For 11 crystals that contain silicon I computed the formation energy and volume per atom using r2SCAN as implemented in the unnamed plane-wave code. The values are collected below.

```
crystal      structure  formation energy (eV/atom)  volume per atom (Å³)
CuSiSN          P6_3mc                       0.470                 19.51
CuSi4             Ccce                       0.401                 14.47
Si3SnPbC3           Pm                       0.261                 16.09
ZrSiGe4Sn2          Cm                       0.076                 25.18
TaWSi2           P-6m2                      −0.139                 15.39
FeCoSi4          Fd-3m                      −0.243                 12.61
CoNiPdRuSi8        R3m                      −0.324                 13.96
ZnSiP2            Ama2                      −0.331                 19.02
CoNi3Si8          Cmmm                      −0.404                 12.76
Nb6AlSiC4        P-6m2                      −0.656                 13.22
WSiN2             P3m1                      −0.681                 10.38
```

The volume per atom ranges from 10.38 Å³ for WSiN2 to 25.18 Å³ for ZrSiGe4Sn2. Crystals with a larger volume per atom mostly have a higher formation energy as well, though not without exceptions. An exception I find is ZnSiP2, whose volume per atom (19.02 Å³) is larger than that of CuSi4 (14.47 Å³) while its formation energy (−0.331 eV/atom) is lower than that of CuSi4 (0.401 eV/atom).